Crystals that contain selenium compared by mean nearest-neighbour distance and band gap

I ran WC calculations in SIESTA for 17 crystals that contain selenium, and the table collects the resulting mean nearest-neighbour distance and band gap.

| crystal | structure | mean nearest-neighbour distance (Å) | band gap (eV) |
|---|---|---|---|
| Cu2SeS | P3m1 | 2.27 | 0.000 |
| Zn2SeS | P-4m2 | 2.38 | 1.655 |
| V2CuSe4 | spinel | 2.41 | 0.000 |
| Ga4Ag2As2Se3S | C2 | 2.44 | 0.000 |
| MgZnSeS | P3m1 | 2.44 | 1.698 |
| NiSe | NiAs type | 2.49 | 0.000 |
| Al3GaSe6 | R3 | 2.53 | 0.602 |
| ZnCd5Se6 | R3 | 2.57 | 0.722 |
| Mg3TeSe2 | P3m1 | 2.62 | 1.703 |
| HgCdSe2 | R3m | 2.66 | 0.000 |
| CdHg2Se3 | P3m1 | 2.67 | 0.000 |
| NaNbSe2 | P6_3/mmc | 2.70 | 0.523 |
| CdHgTeSe | R3m | 2.72 | 0.000 |
| GaTlTeSe | Ima2 | 2.73 | 0.290 |
| Hg5Se2S3 | R-3m | 2.77 | 0.000 |
| Hg3Te2Se | I-4m2 | 2.78 | 0.000 |
| InSe | rock salt | 2.93 | 0.000 |

There is no obvious pattern connecting the mean nearest-neighbour distance with the band gap in this set. The largest mean nearest-neighbour distance in the table belongs to InSe, at 2.93 Å, and the smallest to Cu2SeS, at 2.27 Å.